### Films that contain oxygen: ionisation energy and minimum direct gap

This section treats 12 films that contain oxygen. The table gives their ionisation energy and minimum direct gap, each computed with HISS+SOC in the unnamed code. We take the crystal structures from relaxations carried out beforehand with HSE06.

\begin{tabular}{lrrrr}
\hline
crystal & crystal structure & film & ionisation energy (eV) & minimum direct gap (eV) \\
\hline
ScZrTaO6(100) & P4\_2nm & 4.8 Å & 9.5 & 6.4 \\
TaGaO4(010) & P2/c & 16.7 Å & 9.5 & 5.8 \\
NbGaO4(010) & P2/c & 16.7 Å & 9.2 & 5.3 \\
BiVO4(100) & I4\_1/amd & 7.3 Å & 8.7 & 4.7 \\
HfO2(101) & P4\_2/nmc & 11.7 Å & 8.4 & 6.9 \\
CdSnO3(11-20) & R3c & 11.1 Å & 8.1 & 3.1 \\
Bi2SeO6(110) & Ccce & 8.0 Å & 8.1 & 4.2 \\
InBiO3(11-20) & R3c & 8.8 Å & 7.3 & 4.0 \\
CaSnO3(10-11) & R-3 & 18.2 Å & 6.7 & 4.7 \\
Ca2PtO4(100) & Pbam & 5.7 Å & 5.5 & 2.1 \\
Ba3Lu2O6(101) & I4/mmm & 4.2 Å & 5.3 & 4.3 \\
Ba4P2O(110) & Cmce & 13.0 Å & 2.7 & 1.6 \\
\hline
\end{tabular}

Crystals with a larger minimum direct gap mostly have a higher ionisation energy as well. Ba3Lu2O6(101) and CdSnO3(11-20) depart from the trend. With a minimum direct gap of 4.3 eV, Ba3Lu2O6(101) exceeds CdSnO3(11-20) (3.1 eV), yet the ionisation energy of Ba3Lu2O6(101), 5.3 eV, is lower than that of CdSnO3(11-20), 8.1 eV. Another exception involves CaSnO3(10-11) and Bi2SeO6(110). Although CaSnO3(10-11) has the larger minimum direct gap of the two, 4.7 eV compared with 4.2 eV, its ionisation energy (6.7 eV) is lower than that of Bi2SeO6(110) (8.1 eV).